Calculated with r2SCAN in VASP: maximum atomic spin moment and band gap on the k-point mesh for 12 crystals that contain magnesium. Structures were relaxed beforehand with PBE+U. Gaps under 0.1 eV are given as zero. The mean atomic mass is fixed by the formula and is not a result of the runs.

```
crystal      structure  mean atomic mass (u)  max. spin moment of an atom (μB)  gap on the k-point mesh (eV)
MgTl2FeF6         Cmmm                 60.29                               3.7                          0.00
Ba4MgCr5O15       P2/m                 42.94                               2.1                          0.00
Sr3MgNi4O8        Pmmm                 40.62                               1.4                          0.00
MgGaFeO4          Ccc2                 30.55                               4.1                          1.26
Mg2V2CdO8       P2_1/c                 30.07                               0.0                          3.52
CaMgFe4O8       Pmn2_1                 29.70                               4.1                          1.31
RbMgCrF7          Cmcm                 29.48                               2.1                          1.63
MgZnCr2O6           R3                 28.97                               2.3                          0.00
K4MgMn3F12       Im-3m                 28.67                               4.6                          2.97
Mg2V3FeO8         C2/m                 27.52                               4.0                          0.00
Mg2CrAsO6         Cmcm                 27.15                               2.9                          0.26
Li2MgCr3O8        R-3m                 23.01                               2.1                          0.00
```

K4MgMn3F12 has the largest maximum atomic spin moment at 4.6 μB. Mg2V2CdO8 has the smallest maximum atomic spin moment at 0.0 μB. No clear relation between mean atomic mass and maximum atomic spin moment shows in this table. The 4 crystals that contain iron have a mean maximum atomic spin moment of 4.0 μB, the rest 2.2 μB.